# Calculated ionisation energy, electron affinity and band gap of films that contain gallium

This memo covers 17 films that contain gallium. Their ionisation energy, electron affinity and band gap were calculated with CP2K using PBE+D3, and the results are tabulated below. All structures were first relaxed at the PBE level.

| crystal | crystal structure | film | ionisation energy (eV) | electron affinity (eV) | band gap (eV) |
|---|---|---|---|---|---|
| CaGa2P2(11-20) | P6_3/mmc | 3.9 Å | 3.8 | 3.16 | 0.670 |
| GaInBi2(11-20) | P3m1 | 7.0 Å | 4.5 | 4.12 | 0.358 |
| Al2Ga2InSb5(100) | Imm2 | 8.9 Å | 4.6 | 3.85 | 0.779 |
| GaAs(10-10) | wurtzite | 14.1 Å | 4.9 | 4.24 | 0.653 |
| GaInSbP(11-20) | R3m | 6.4 Å | 4.9 | 4.69 | 0.233 |
| Al3Ga3Sb3As2P(10-10) | P31m | 6.3 Å | 4.9 | 4.55 | 0.400 |
| Ga4SbAsP2(11-20) | R3m | 6.1 Å | 5.0 | 4.68 | 0.314 |
| Ga2SbP(11-20) | P3m1 | 6.2 Å | 5.0 | 4.60 | 0.409 |
| LiGaAsI(11-20) | R3m | 10.4 Å | 5.0 | 3.98 | 1.039 |
| Al2GaSb3(11-20) | P3m1 | 4.4 Å | 5.0 | 3.72 | 1.300 |
| GaInAsN(11-20) | R3m | 3.7 Å | 5.1 | 3.84 | 1.259 |
| Ga2In2AsP3(11-20) | R3m | 10.2 Å | 5.1 | 4.14 | 0.999 |
| Ga2In3P5(100) | I-4m2 | 6.1 Å | 5.2 | 4.71 | 0.523 |
| Al2Ga2InAs5(010) | Cm | 4.1 Å | 5.4 | 3.67 | 1.749 |
| GaInS3(010) | Cm | 3.8 Å | 6.2 | 3.98 | 2.220 |
| Cs2GaAgF6(110) | Fm-3m | 9.5 Å | 6.4 | 3.72 | 2.658 |
| Ga2O3(0001) | R-3c | 6.8 Å | 7.0 | 4.23 | 2.818 |

At the top of the range for band gap is Ga2O3(0001), with 2.818 eV. At the bottom is GaInSbP(11-20), with 0.233 eV. Crystals whose band gap is larger mostly show a higher ionisation energy as well. Compare CaGa2P2(11-20) with Ga4SbAsP2(11-20): band gap 0.670 eV against 0.314 eV, ionisation energy 3.8 eV against 5.0 eV. Here the larger band gap comes with a lower ionisation energy, contrary to the tendency. For the 7 entries that contain phosphorus, the mean band gap is 0.507 eV. The remaining entries have a mean of 1.483 eV.